Results for crystals that contain phosphorus: densities of states near the Fermi level

BLYP calculations in SIESTA 5.4.2 give the densities of states near the Fermi level shown below for 9 crystals that contain phosphorus. Prior to these runs, each structure was relaxed with r2SCAN. Only the mean atomic mass is not a calculated quantity, as it is set by the formula.

| crystal | structure | DOS within 0.2 eV of the Fermi level (states/eV per atom) | mean atomic mass (u) |
|---|---|---|---|
| TaW2MoP4 | Amm2 | 0.4 | 96.06 |
| BaSn2AsP | P4mm | 0.5 | 96.13 |
| In5P3N2 | R3m | 0.1 | 69.50 |
| Al2In2As3P | R3m | 0.5 | 67.42 |
| SrMnPF | P4/nmm | 0.7 | 48.13 |
| In2PN | R3m | 0.1 | 68.66 |
| WMoAs2P2 | Cm | 0.2 | 81.93 |
| MnPbPF | P4/nmm | 0.6 | 78.03 |
| BaZn2AsP | P4mm | 0.0 | 74.80 |

The density of states near the Fermi level spans from 0.0 states/eV per atom for BaZn2AsP to 0.7 states/eV per atom for SrMnPF. Across these crystals, the mean atomic mass says little about the density of states near the Fermi level. Similar mean atomic mass, different density of states near the Fermi level: Al2In2As3P has 67.42 u and 0.5 states/eV per atom, In2PN has 68.66 u and 0.1 states/eV per atom.